Calculated change in volume per atom, substitution energy, maximum gap near the Fermi level and distance to the site's neighbours for selenium-doped crystals

Below are the change in volume per atom, substitution energy, maximum gap near the Fermi level and distance to the site's neighbours of 12 selenium-doped crystals. None of these numbers are measured. They come from LDA calculations done in CP2K.

| crystal | crystal structure | defect | change in volume (%) | substitution energy (eV) | max. gap near the Fermi level (eV) | mean distance to neighbours (Å) |
|---|---|---|---|---|---|---|
| Al5InSb6 | Pm | Se-doped, cell of 24 atoms | -1.091 | 0.049 | 0.2 | 2.600 |
| GeBiSbTe4 | R3m | Se-doped, cell of 28 atoms | -1.010 | -0.123 | 0.2 | 2.861 |
| SiPCl | Cc | Se-doped, cell of 30 atoms | -3.546 | 0.660 | 0.3 | 2.272 |
| InN | wurtzite | Se-doped, cell of 48 atoms | 0.151 | 3.801 | 0.3 | 2.089 |
| ZnHgS2 | Cm | Se-doped, cell of 36 atoms | 0.824 | 0.300 | 0.4 | 2.490 |
| Ge4SnTe4S | R3m | Se-doped, cell of 30 atoms | -1.044 | -0.218 | 0.4 | 2.871 |
| Cu3TeS3Cl | R3m | Se-doped, cell of 32 atoms | 0.206 | 1.630 | 0.4 | 2.358 |
| CdSiP2 | I-42d | Se-doped, cell of 32 atoms | 2.248 | 2.794 | 0.5 | 2.481 |
| Na4HgP2 | R-3m | Se-doped, cell of 28 atoms | -0.431 | -0.760 | 0.7 | 2.520 |
| CdZnS2 | P3m1 | Se-doped, cell of 36 atoms | 0.830 | 0.346 | 1.2 | 2.483 |
| GaP | zinc blende | Se-doped, cell of 32 atoms | 1.128 | 0.861 | 1.3 | 2.502 |
| GeO2 | P4_2/mnm | Se-doped, cell of 48 atoms | 1.719 | 4.813 | 1.9 | 1.985 |

On the whole, the change in volume per atom rises along with the maximum gap near the Fermi level: where the maximum gap near the Fermi level is larger, the change in volume per atom is usually larger too. The trend does not hold everywhere. Se-doped Na4HgP2 has a larger maximum gap near the Fermi level than Se-doped ZnHgS2 (0.7 eV vs. 0.4 eV), and still its change in volume per atom (-0.431 %) is smaller than that of Se-doped ZnHgS2 (0.824 %).

All defects here are neutral. Their energies refer to atoms exchanged with the pure elements.